The table gives density and volume per atom for 12 crystals that contain silicon, calculated with SevenNet-l3i5+D3(BJ) in SevenNet. Not all of these crystals are necessarily possible to make, which these calculations cannot show, and some exist only on paper.

```json
[
  {"crystal": "InAgSi2O6", "structure": "I-42m", "density (g/cm³)": 6.78, "volume per atom (Å³)": 9.184},
  {"crystal": "HfSi2GeO8", "structure": "Imm2", "density (g/cm³)": 6.35, "volume per atom (Å³)": 9.482},
  {"crystal": "SiGe3O8", "structure": "C2/m", "density (g/cm³)": 5.69, "volume per atom (Å³)": 9.089},
  {"crystal": "SiGe2Sn3N8", "structure": "Pm", "density (g/cm³)": 5.40, "volume per atom (Å³)": 14.082},
  {"crystal": "Zr2SiGeO8", "structure": "Pmm2", "density (g/cm³)": 5.40, "volume per atom (Å³)": 10.536},
  {"crystal": "NbInSi2O8", "structure": "I-4m2", "density (g/cm³)": 5.00, "volume per atom (Å³)": 10.836},
  {"crystal": "Mg2SiGeO6", "structure": "Cc", "density (g/cm³)": 3.57, "volume per atom (Å³)": 11.423},
  {"crystal": "NiSi3P4", "structure": "I-42m", "density (g/cm³)": 3.24, "volume per atom (Å³)": 17.119},
  {"crystal": "Li2SiF6", "structure": "P321", "density (g/cm³)": 2.90, "volume per atom (Å³)": 9.921},
  {"crystal": "SiO2", "structure": "P6_422", "density (g/cm³)": 2.40, "volume per atom (Å³)": 13.847},
  {"crystal": "SiH22C16Br6N2F2", "structure": "P-1", "density (g/cm³)": 2.32, "volume per atom (Å³)": 11.524},
  {"crystal": "TiSiO4", "structure": "P6_3mc", "density (g/cm³)": 1.86, "volume per atom (Å³)": 20.832}
]
```

TiSiO4 has the largest volume per atom in the table, 20.832 Å³. The smallest belongs to SiGe3O8, with 9.089 Å³. As a rule, though not in every case, the crystals with a larger volume per atom have a lower density. An exception is SiGe2Sn3N8. Its volume per atom, 14.082 Å³, is larger than that of Li2SiF6, 9.921 Å³, but its density, 5.40 g/cm³, is higher than the 2.90 g/cm³ of Li2SiF6. The mean atomic mass of SiGe2Sn3N8, 46 u, exceeds that of Li2SiF6, 17 u, enough to make SiGe2Sn3N8 the denser of the two although its volume per atom is larger. SiGe2Sn3N8 and SiO2 have nearly the same volume per atom, 14.082 Å³ and 13.847 Å³, but clearly different densities, 5.40 g/cm³ and 2.40 g/cm³.